Data on films that contain nitrogen: minimum direct gap, electron affinity and ionisation energy

Listed here are 11 films that contain nitrogen with their minimum direct gap, electron affinity and ionisation energy. All values were calculated with optB88-vdW in CP2K. Structural relaxation preceded the calculations and was done with PBE.

| crystal | crystal structure | film | minimum direct gap (eV) | electron affinity (eV) | ionisation energy (eV) |
|---|---|---|---|---|---|
| HfAlN2F(11-20) | P-6m2 | 8.3 Å | 0.469 | 3.75 | 4.18 |
| Sc4AlInN6(010) | Pmmn | 14.2 Å | 0.527 | 3.11 | 3.63 |
| Sc5InN6(010) | C2/m | 14.5 Å | 0.559 | 3.38 | 3.94 |
| Sc3InN4(11-20) | R-3m | 8.1 Å | 0.614 | 3.51 | 4.05 |
| AlGaIn2N4(11-20) | P3m1 | 8.4 Å | 0.732 | 4.86 | 5.59 |
| ScN(110) | rock salt | 9.6 Å | 0.843 | 3.20 | 3.74 |
| Ga2PN(11-20) | R3m | 5.3 Å | 0.866 | 4.81 | 5.43 |
| B2PN(11-20) | P3m1 | 4.3 Å | 0.884 | 5.33 | 5.69 |
| ZnGeN2(100) | Pna2_1 | 11.0 Å | 1.029 | 4.76 | 5.79 |
| Si3N4(0001) | P6_3/m | 4.4 Å | 1.305 | 4.83 | 6.04 |
| AlGaB2N4(11-20) | P3m1 | 4.3 Å | 1.505 | 3.76 | 5.26 |

For minimum direct gap, the extremes are AlGaB2N4(11-20) with 1.505 eV and HfAlN2F(11-20) with 0.469 eV. Crystals with a higher ionisation energy mostly have a larger minimum direct gap as well. For HfAlN2F(11-20) and ScN(110), the tendency is reversed. Although HfAlN2F(11-20) has the higher ionisation energy (4.18 eV against 3.74 eV), its minimum direct gap of 0.469 eV is smaller than that of ScN(110), 0.843 eV. The 4 crystals that contain indium have a mean minimum direct gap of 0.608 eV, while the others average 0.986 eV.